# Calculated Young's modulus, elastic constant C13 and minimum optical phonon frequency for crystals of space group I4/mmm

For 11 crystals of space group I4/mmm, Young's modulus, elastic constant C13 and minimum optical phonon frequency were calculated with EAM using LAMMPS 22 Jul 2025 and are tabulated below.

| crystal | Young's modulus (GPa) | C13 (GPa) | min. optical phonon at Γ (cm⁻¹) |
|---|---|---|---|
| Fe2CoNi | 123 | 128.23 | 182.29 |
| TaW2 | 314 | 193.15 | 145.03 |
| Fe2CoPd | 128 | 143.49 | 144.12 |
| Co3Ag | 127 | 141.20 | 140.37 |
| Fe2CoPt | 119 | 167.04 | 130.32 |
| TaCo2W2 | 212 | 166.08 | 103.00 |
| AlPd7 | 124 | 150.81 | 89.10 |
| Fe4Ni3Pt | 135 | 145.00 | 75.93 |
| Ag5Pd3 | 105 | 115.06 | 72.52 |
| Pd2Pt3 | 174 | 228.22 | 65.73 |
| Ag3Au5 | 94 | 133.24 | 49.50 |

Crystals with a higher Young's modulus mostly have a higher elastic constant C13. Fe2CoPd is an exception: its Young's modulus is higher than that of Fe2CoPt (128 GPa against 119 GPa), yet its elastic constant C13 is lower (143.49 GPa against 167.04 GPa). The series Fe2CoNi 128.23 GPa, Fe2CoPd 143.49 GPa, Fe2CoPt 167.04 GPa changes one element down a group, and the elastic constant C13 grows with each step.